The table below lists the distance to the site's neighbours and change in volume per atom of 6 point defects in crystals that contain cadmium. All values were calculated with PBE in VASP.

| crystal | crystal structure | defect | mean distance to neighbours (Å) | change in volume (%) |
|---|---|---|---|---|
| Cd3HgTe4 | R3m | 6.25% As | 2.6313 | −1.55 |
| Cd2Ni3Sn2 | C2/m | 25% In | 2.7039 | −0.04 |
| Cd4HgTe5 | R3m | Ga-doped, cell of 30 atoms | 2.7999 | 0.01 |
| MgZnCdO3 | Cmc2_1 | 8.33% N | 2.0790 | 0.16 |
| ZnCdTe2 | P-4m2 | Sb-doped, cell of 32 atoms | 3.0192 | 2.07 |
| ZnIn4CdO8 | F-43m | Cl-doped, cell of 28 atoms | 2.6344 | 4.38 |

The distance to the site's neighbours ranged from 2.0790 Å for MgZnCdO3 with 8.33% N to 3.0192 Å for Sb-doped ZnCdTe2. Ordering the crystals by change in volume per atom did not bring their distance to the site's neighbours into any evident pattern. Averaged over the 3 crystals that contain tellurium, the distance to the site's neighbours was 2.8168 Å, compared with 2.4724 Å for the remaining crystals.